What follows is a table of 9 crystals of space group I-4m2. The transverse speed of sound, mean nearest-neighbour distance and elastic constant C33 in it were calculated at the PBEsol level with VASP.

\begin{tabular}{lrrr}
\hline
crystal & transverse speed of sound (km/s) & mean nearest-neighbour distance (Å) & C33 (GPa) \\
\hline
SiGeSn2O8 & 3.743 & 1.762 & 425 \\
AlIn2AsN2 & 2.212 & 2.149 & 112 \\
Zn2CdSe2S & 2.142 & 2.428 & 86 \\
Zn3TeSe2 & 2.192 & 2.485 & 80 \\
Al3Sb2As & 2.772 & 2.581 & 86 \\
GaIn2Bi2P & 1.709 & 2.669 & 64 \\
BaMgGa3 & 2.490 & 2.812 & 78 \\
CdHg4Te5 & 1.375 & 2.819 & 50 \\
GaIn2Bi3 & 1.446 & 2.835 & 51 \\
\hline
\end{tabular}

Of all the entries, CdHg4Te5 has the lowest transverse speed of sound (1.375 km/s), while SiGeSn2O8 has the highest (3.743 km/s). On the whole, elastic constant C33 and transverse speed of sound rise together here. Where the elastic constant C33 is higher, the transverse speed of sound is usually higher as well. For Zn2CdSe2S and BaMgGa3, the elastic constant C33 is 86 GPa and 78 GPa, and the transverse speed of sound is 2.142 km/s and 2.490 km/s. Here the crystal with the higher elastic constant C33 has the lower transverse speed of sound, against the tendency. The 3 crystals that contain indium have a mean transverse speed of sound of 1.789 km/s, and the rest have a mean of 2.452 km/s.